# Data on formation energies for crystals of space group Cm that contain nitrogen

For 9 crystals of space group Cm that contain nitrogen, the formation energies were calculated with rVV10 using VASP 6.6.1 and are given below. Unlike the other columns, the mean atomic mass comes directly from the formula, not from the calculations.

| crystal | formation energy (eV/atom) | mean atomic mass (u) |
|---|---|---|
| AlBN2 | -0.856 | 16 |
| Al2B4PN5 | -0.821 | 17 |
| AlB2PN2 | -0.595 | 18 |
| Al2B4AsN5 | -0.786 | 20 |
| Al2B4SbN5 | -0.710 | 24 |
| AlB2AsN2 | -0.442 | 25 |
| BSbN2 | -0.019 | 40 |
| InBSbN | 0.193 | 65 |
| AlInSbN | -0.194 | 69 |

The highest formation energy belongs to InBSbN (0.193 eV/atom), the lowest to AlBN2 (-0.856 eV/atom). A higher formation energy mostly goes with a higher mean atomic mass. Compared with Al2B4AsN5, AlB2PN2 has a higher formation energy, -0.595 eV/atom against -0.786 eV/atom, and nevertheless a lower mean atomic mass, 18 u against 20 u.